Crystals that contain indium compared by volume per atom, bulk modulus and elastic constant C11

The 13 crystals that contain indium in the table below are compared by their volume per atom, bulk modulus and elastic constant C11. Every entry is a calculated value, obtained with r2SCAN as implemented in the unnamed plane-wave code.

| crystal | structure | volume per atom (Å³) | bulk modulus (GPa) | C11 (GPa) |
|---|---|---|---|---|
| GaInO3 | R3c | 10.991 | 186.2 | 347.20 |
| AlGa3In2N6 | P3m1 | 12.573 | 173.4 | 293.10 |
| YScInN3 | P3m1 | 12.860 | 186.2 | 360.24 |
| ScAlIn2N4 | P-42m | 13.842 | 157.3 | 214.15 |
| ScIn3N4 | P3m1 | 15.269 | 142.3 | 227.41 |
| LiIn3 | Cu3Au type | 22.952 | 40.0 | 63.23 |
| GaInP2 | R3m | 22.990 | 75.5 | 137.03 |
| AlInAs2 | I-42d | 25.441 | 66.6 | 99.10 |
| InP | wurtzite | 25.759 | 68.1 | 116.93 |
| In4As3P | P-43m | 27.771 | 60.4 | 86.83 |
| LiIn2BiSe2 | I-4m2 | 30.061 | 33.6 | 66.79 |
| In4GeSb2Se | I-42m | 32.467 | 45.0 | 63.52 |
| In4Sb3P | P-43m | 32.629 | 47.6 | 69.26 |

A mean bulk modulus of 164.8 GPa is found for the 4 entries that contain nitrogen, compared with 69.2 GPa for the rest. There is a general tendency for the elastic constant C11 to be higher where the bulk modulus is higher. The trend fails for ScAlIn2N4 against ScIn3N4: ScAlIn2N4 leads in bulk modulus (157.3 GPa against 142.3 GPa), but its elastic constant C11 is lower (214.15 GPa against 227.41 GPa).